## Crystals of space group C2/m: band gap, effective electron mass and effective hole mass

The table lists the band gap, effective electron mass and effective hole mass of 7 crystals of space group C2/m, calculated with r2SCAN in VASP 6.6.1.

```
crystal,band gap (eV),electron mass (mₑ),hole mass (mₑ)
Sc4Al3N7,0.76,0.377,0.44
HfSi3S8,0.66,0.400,0.55
Bi4PIO4,0.74,0.192,0.73
ZrHfSn2S8,0.72,0.254,0.73
Mg4Zn3O7,2.94,0.309,1.43
HfSi2GeO8,4.12,0.447,1.48
ScInO3,3.53,0.431,2.73
```

In general, the effective hole mass is larger where the band gap is larger. Sc4Al3N7 and ZrHfSn2S8 do not follow this trend. Sc4Al3N7 has the larger band gap (0.76 eV against 0.72 eV), but its effective hole mass is smaller (0.44 mₑ against 0.73 mₑ). Among the listed crystals, the band gap is largest for HfSi2GeO8 (4.12 eV) and smallest for HfSi3S8 (0.66 eV). The 4 crystals that contain oxygen have a mean band gap of 2.83 eV, compared with 0.71 eV for the others.